The shear modulus, bulk modulus, density and mean nearest-neighbour distance shown below were computed for 10 crystals of space group I-4m2 using PET-OMat-S in UPET.

| crystal | shear modulus (GPa) | bulk modulus (GPa) | density (g/cm³) | mean nearest-neighbour distance (Å) |
|---|---|---|---|---|
| Si4GeSn | 45 | 70 | 3.63 | 2.4340 |
| Sc2Al4GaBN8 | 71 | 179 | 3.64 | 1.8548 |
| MgZn2Se2S | 24 | 55 | 4.07 | 2.4528 |
| Si4SnC5 | 151 | 186 | 4.20 | 1.9322 |
| Be4CdSe5 | 39 | 66 | 4.63 | 2.2969 |
| Lu2VAsO8 | 58 | 137 | 6.45 | 1.8160 |
| SrZnPdGe2 | 29 | 65 | 6.61 | 2.7333 |
| Ta3NbSi4C8 | 51 | 187 | 7.05 | 1.9658 |
| GaIn5Pt3 | 23 | 89 | 10.35 | 2.7576 |
| Ta4CN2 | 186 | 305 | 14.93 | 2.1881 |

The shear modulus ranges from 23 GPa for GaIn5Pt3 to 186 GPa for Ta4CN2. In most cases, a crystal with a higher bulk modulus than another also has a higher shear modulus. Among the departures from this tendency is Ta3NbSi4C8. Its bulk modulus of 187 GPa exceeds the 179 GPa of Sc2Al4GaBN8, whereas its shear modulus (51 GPa) is lower than the 71 GPa found for Sc2Al4GaBN8.